## Calculated minimum direct gap, electron affinity and ionisation energy of sheets that contain selenium

For 7 sheets that contain selenium, the minimum direct gap, electron affinity and ionisation energy were calculated with r2SCAN+D3(BJ)-ATM, using the unnamed plane-wave code. The values are given in the table below. Relaxation of the crystal structures had been carried out with PBE+D3(BJ) in advance.

```
crystal,form,minimum direct gap (eV),electron affinity (eV),ionisation energy (eV)
Sb2Se3,4 layers,1.07,4.174,5.15
BiSbTe2Se,single layer,1.30,4.248,5.27
ZrHf2Se6,2 layers,0.81,5.128,5.79
GaInSe2,2 layers,1.64,4.221,5.83
Hf3Se5S,2 layers,0.99,5.066,5.87
Hf4PtSe2S8,single layer,1.21,5.040,6.13
Sn3Se2S4,2 layers,1.50,5.238,6.72
```

For most entries, a higher ionisation energy is accompanied by a larger electron affinity. This does not hold for Hf4PtSe2S8 and ZrHf2Se6. The ionisation energy of Hf4PtSe2S8 is higher (6.13 eV against 5.79 eV), but its electron affinity is smaller (5.040 eV against 5.128 eV).